**Lattice parameter a and band gap, computed for crystals of space group P-4m2 that contain sulfur**

For 14 crystals of space group P-4m2 that contain sulfur, this entry gives lattice parameter a and band gap as obtained from PBEsol calculations in SIESTA. Being fixed by the formula, the mean atomic mass is listed for reference and was not calculated.

| crystal | mean atomic mass (u) | a (Å) | band gap (eV) |
|---|---|---|---|
| ZnCuS2 | 48.26 | 3.6911 | 0.000 |
| Hg2SeS | 128.05 | 4.2601 | 0.000 |
| ZrSnS4 | 56.36 | 4.3749 | 0.000 |
| HfSnS4 | 70.91 | 4.3457 | 0.000 |
| Hg4TeSeS2 | 134.13 | 4.3476 | 0.000 |
| TiSnS4 | 49.14 | 4.2512 | 0.000 |
| ZnSnS2 | 62.05 | 4.0077 | 0.165 |
| Al2CS | 24.51 | 3.4581 | 0.304 |
| Pb2SeS | 131.36 | 4.7732 | 0.365 |
| Cd4TeSeS2 | 90.04 | 4.3035 | 0.500 |
| ZnPbS2 | 84.17 | 4.0811 | 0.745 |
| Bi2SCl2O | 89.49 | 4.2221 | 1.023 |
| Mg4TeSeS2 | 45.99 | 4.2388 | 1.636 |
| MgZnS2 | 38.45 | 3.9132 | 2.640 |

Of the crystals listed, Pb2SeS has the largest lattice parameter a, 4.7732 Å, and Al2CS the smallest, 3.4581 Å. The mean atomic mass and the lattice parameter a mostly rise together in this table. Against the trend, Hg2SeS combines a higher mean atomic mass than ZrSnS4 (128.05 u versus 56.36 u) with a smaller lattice parameter a (4.2601 Å versus 4.3749 Å). A further exception is ZnSnS2: its mean atomic mass of 62.05 u is higher than the 45.99 u of Mg4TeSeS2, yet its lattice parameter a of 4.0077 Å is smaller than that of Mg4TeSeS2 (4.2388 Å). Split by whether they contain selenium, the crystals give mean lattice parameters a of 4.3846 Å for the 5 that do and 4.0383 Å for the others. Usually, PBEsol gives band gaps smaller than those measured.